The following table contains the elastic constant C11 and mean nearest-neighbour distance of 13 crystals that contain cadmium. These values were obtained by calculation with PET-MAD-S 1.6+D3(BJ), run in UPET.

| crystal | C11 (GPa) | mean nearest-neighbour distance (Å) |
|---|---|---|
| Mg3CdSeS3 (P3m1) | 83.74 | 2.46 |
| ZnCdAsI (R3m) | 68.37 | 2.52 |
| V2CdO6 (Fm-3m) | 416.42 | 1.93 |
| AlCd2AgS4 (I-42m) | 82.36 | 2.36 |
| Zn2Cd3Te5 (R3m) | 67.67 | 2.72 |
| Rb2CdCl2F2 (P4/mmm) | 60.13 | 2.56 |
| CdCu2SiSe4 (I-42m) | 87.66 | 2.37 |
| Zn2Cd3HgSe6 (P3m1) | 74.18 | 2.55 |
| CdSiAs2 (I-42d) | 102.29 | 2.42 |
| Mg2ZnCdTe4 (P-4m2) | 65.63 | 2.73 |
| Zn2CdHgSe4 (R3m) | 82.63 | 2.51 |
| CdHgPCl (R3m) | 83.89 | 2.53 |
| Mg2Cd4TeS5 (P3m1) | 83.63 | 2.51 |

- The elastic constant C11 ranged from 60.13 GPa for Rb2CdCl2F2 to 416.42 GPa for V2CdO6.
- A lower elastic constant C11 was usually found in the crystals whose mean nearest-neighbour distance was larger.
- Compared with AlCd2AgS4, CdHgPCl had a larger mean nearest-neighbour distance, 2.53 Å against 2.36 Å, and yet a higher elastic constant C11, 83.89 GPa against 82.36 GPa, contrary to the tendency.